## Notes on electron affinity, ionisation energy and band gap in films with (10-10) faces

For each of 16 films with (10-10) faces, the electron affinity, ionisation energy and band gap were calculated with PBE, using CP2K, and are entered in the table. Geometries: taken from a prior relaxation with PBEsol.

```
crystal               crystal structure             film  electron affinity (eV)  ionisation energy (eV)  band gap (eV)
ZnO(10-10)                     wurtzite           11.2 Å                   4.863                    5.81          0.952
LiAgCl2(10-10)                     R-3m            6.5 Å                   4.582                    5.97          1.389
Cd3Hg3TeSe2S3(10-10)               P31m           12.8 Å                   4.682                    5.48          0.800
ZnS(10-10)                     wurtzite           13.1 Å                   3.640                    5.96          2.318
BP(10-10)                      wurtzite           11.0 Å                   4.436                    4.99          0.554
Ge(10-10)                      P6_3/mmc  6.9 Å, H-capped                   2.998                    3.96          0.960
ScGa2InO6(10-10)                  P-3m1            8.6 Å                   4.495                    6.35          1.858
MgZnO2(10-10)                      R-3m            3.5 Å                   4.077                    5.54          1.461
Sc2InN3(10-10)                    P-3m1           11.1 Å                   3.417                    3.72          0.300
AlInO3(10-10)                  P6_3/mmc            5.6 Å                   4.558                    6.13          1.574
ScAlN2(10-10)                      R-3m            4.4 Å                   3.319                    3.47          0.149
CsRbCl2(10-10)                    P-3m1           12.0 Å                   1.717                    6.24          4.527
CdS(10-10)                     wurtzite           14.3 Å                   4.448                    5.89          1.447
MgO(10-10)                     wurtzite            8.6 Å                   2.551                    5.23          2.676
Li3P(10-10)                    P6_3/mmc           14.6 Å                   3.646                    4.00          0.353
Sc2Al3InN6(10-10)                  P31m            4.9 Å                   2.709                    4.33          1.619
```

Where the ionisation energy is higher, the band gap tends to be larger as well. The trend fails for LiAgCl2(10-10) and MgO(10-10). Although the ionisation energy of LiAgCl2(10-10) is higher (5.97 eV, against 5.23 eV), its band gap is smaller, at 1.389 eV against 2.676 eV. Similar ionisation energy, different band gap: ScGa2InO6(10-10) has 6.35 eV and 1.858 eV, CsRbCl2(10-10) has 6.24 eV and 4.527 eV.